## Calculated defect formation energy and maximum shift of a host atom of point defects in crystals that contain nickel

What follows are 12 point defects in crystals that contain nickel with their defect formation energy and maximum shift of a host atom. Every value comes from our own PET-OMat-S calculations in UPET.

| crystal | crystal structure | defect | defect formation energy (eV) | max. shift of a host atom (Å) |
|---|---|---|---|---|
| Al3Ni2Cu | Cmmm | Ni-on-Cu antisite, cell of 24 atoms | -0.853 | 0.04 |
| AlNi3 | Cu3Au type | C interstitial, cell of 33 atoms | -0.256 | 0.07 |
| NiPdSi | P-62m | Pd-on-Ni antisite, cell of 27 atoms | -0.017 | 0.08 |
| Cr2CoNiSb2 | R3m | Co-on-Cr antisite (next to 1 Co and 3 Ni), cell of 24 atoms | 0.324 | 0.02 |
| CoNiSi4 | P4/mmm | Ni-on-Co antisite, cell of 24 atoms | 0.357 | 0.02 |
| HfNiGe | half-Heusler | Ni interstitial, cell of 25 atoms | 0.707 | 0.08 |
| Co2NiPt | Pmmm | C interstitial, cell of 33 atoms | 1.270 | 0.15 |
| TaNiSi | half-Heusler | Si vacancy, cell of 23 atoms | 1.748 | 0.12 |
| Al4CoNiRu2 | R-3m | Co-on-Al antisite (14-fold site), cell of 32 atoms | 2.053 | 0.03 |
| YNiBi | half-Heusler | Y interstitial, cell of 25 atoms | 2.402 | 0.21 |
| V3Co2NiSi3 | P3m1 | Si vacancy (next to 4 Co), cell of 35 atoms | 3.178 | 0.69 |
| ScNiSb | half-Heusler | Sc-on-Ni antisite, cell of 24 atoms | 4.230 | 0.17 |

There is a rough trend in the table: a larger maximum shift of a host atom mostly comes with a higher defect formation energy. An exception to watch for is the Pd-on-Ni antisite in NiPdSi. Its maximum shift of a host atom of 0.08 Å is above the 0.03 Å of the Co-on-Al antisite in Al4CoNiRu2, and still its defect formation energy (-0.017 eV) is lower than that of the Co-on-Al antisite in Al4CoNiRu2 (2.053 eV). The highest defect formation energy belongs to the Sc-on-Ni antisite in ScNiSb, with 4.230 eV, and the lowest defect formation energy to the Ni-on-Cu antisite in Al3Ni2Cu, with -0.853 eV. Defects are neutral throughout, and each energy is for atoms exchanged with the pure elements.